Outward shift of the neighbours and maximum atomic spin moment for point defects in crystals that contain sodium: calculated values

We computed outward shift of the neighbours and maximum atomic spin moment with PBEsol in the unnamed plane-wave code for 8 point defects in crystals that contain sodium, and the table gives the results.

| crystal | crystal structure | defect | mean outward shift of neighbours (Å) | max. spin moment of an atom (μB) |
|---|---|---|---|---|
| Na3Bi | Fm-3m | Bi vacancy, cell of 31 atoms | -0.040 | 0.025 |
| NaTi2BiO6 | R3 | Bi vacancy, cell of 39 atoms | 0.106 | 0.174 |
| Na2AlNiF7 | Imma | Al vacancy, cell of 43 atoms | 0.500 | 1.000 |
| Na2IrO3 | C2/m | O vacancy (site 2 of 2), cell of 35 atoms | -0.006 | 0.357 |
| NaMnP | P4/nmm | Mn-on-Na antisite, cell of 24 atoms | -0.063 | 2.949 |
| ThNa2F6 | P-62m | Na vacancy, cell of 26 atoms | -0.049 | 0.084 |
| NaCrSe2 | R-3m | Cr vacancy, cell of 27 atoms | 0.151 | 2.581 |
| Na3LiAl4O8 | C2 | Na vacancy (site 2 of 2), cell of 31 atoms | 0.079 | 0.113 |

Sorting the table by maximum atomic spin moment does not bring the outward shift of the neighbours into any clear order. At one end of the outward shift of the neighbours range we find the Al vacancy in Na2AlNiF7 with 0.500 Å, and at the other end the Mn-on-Na antisite in NaMnP with -0.063 Å.